# Calculated substitution energy and change in volume per atom for hafnium-doped crystals

For 16 hafnium-doped crystals, substitution energy and change in volume per atom as calculated with r2SCAN using the unnamed code.

| crystal | crystal structure | defect | substitution energy (eV) | change in volume (%) |
|---|---|---|---|---|
| Ce2YO3 | P-3m1 | Hf-doped, cell of 24 atoms | 1.507 | -1.467 |
| TiNb3N4 | P-6m2 | Hf-doped, cell of 32 atoms | 0.239 | 1.264 |
| TiPt3 | P6_3/mmc | Hf-doped, cell of 32 atoms | -0.812 | 0.879 |
| TiNb2Mo3 | P4/mmm | Hf-doped, cell of 24 atoms | 0.462 | 0.664 |
| YTaC2 | R-3m | Hf-doped, cell of 28 atoms | -0.037 | 1.074 |
| Ta3Au | Pm-3n | Hf-doped, cell of 32 atoms | -0.387 | 0.524 |
| Ta2Ni3 | P4/nmm | Hf-doped, cell of 40 atoms | -0.369 | 0.516 |
| Ta3Pb | Pm-3n | Hf-doped, cell of 32 atoms | -0.101 | 0.625 |
| YZrN2 | R-3m | Hf-doped, cell of 28 atoms | -0.015 | -0.291 |
| Ta3Nb2VC3 | P3m1 | Hf-doped, cell of 36 atoms | -0.102 | 0.564 |
| Ti3Au | Pm-3n | Hf-doped, cell of 32 atoms | 0.247 | 1.000 |
| Sc | fcc | Hf-doped, cell of 27 atoms | 0.085 | -0.643 |
| TiCr2 | cubic Laves | Hf-doped, cell of 24 atoms | 0.149 | 1.351 |
| Ti3Se4 | P6_3/m | Hf-doped, cell of 28 atoms | -0.035 | 1.286 |
| Ta2RuW | P4/mmm | Hf-doped, cell of 32 atoms | -0.174 | 0.429 |
| YP5 | P2_1/m | Hf-doped, cell of 36 atoms | 1.669 | -2.612 |

In this table, substitution energy does not follow change in volume per atom in any clear way. Substitution energy is highest for Hf-doped YP5 (1.669 eV) and lowest for Hf-doped TiPt3 (-0.812 eV). 4 crystals contain yttrium. Their mean substitution energy is 0.781 eV, that of the others -0.067 eV.

The energies given are for neutral defects, where atoms are exchanged with the pure elements.